**Calculated maximum atomic spin moment and gap between filled and empty levels across point defects in crystals that contain magnesium**

Listed below are 8 point defects in crystals that contain magnesium with their maximum atomic spin moment and gap between filled and empty levels, all calculated with revPBE in SIESTA. Prior to these calculations, PBEsol was used to relax the structures.

| crystal | crystal structure | defect | max. spin moment of an atom (μB) | gap between filled and empty levels (eV) |
|---|---|---|---|---|
| Li6MgF8 | Fm-3m | Li vacancy, cell of 29 atoms | 0.13 | 0.000 |
| MgZn7O8 | Amm2 | Ag-doped, cell of 32 atoms | 0.29 | 0.000 |
| MgZnO2 | P-4m2 | Zn vacancy, cell of 31 atoms | 0.35 | 0.000 |
| BaLi2MgP2O8 | P-3 | Si-doped, cell of 42 atoms | 0.41 | 0.000 |
| Mg2SiGeO6 | R3 | Mg-on-Ge antisite, cell of 40 atoms | 0.18 | 0.000 |
| MgNb2O6 | P-42_1m | Ir-doped, cell of 36 atoms | 0.97 | 0.037 |
| KMgF3 | cubic perovskite | Sb-doped, cell of 35 atoms | 0.60 | 0.688 |
| MgF2 | Pa-3 | S-doped, cell of 24 atoms | 0.70 | 1.254 |

- Sorting by gap between filled and empty levels shows a tendency: the larger the gap between filled and empty levels, the larger the maximum atomic spin moment, with some departures.
- Consider Sb-doped KMgF3 and Ir-doped MgNb2O6. Although the gap between filled and empty levels of Sb-doped KMgF3 is larger (0.688 eV against 0.037 eV), its maximum atomic spin moment is smaller: 0.60 μB against 0.97 μB.
- Among all entries, Ir-doped MgNb2O6 shows the largest maximum atomic spin moment (0.97 μB) and the Li vacancy in Li6MgF8 the smallest (0.13 μB).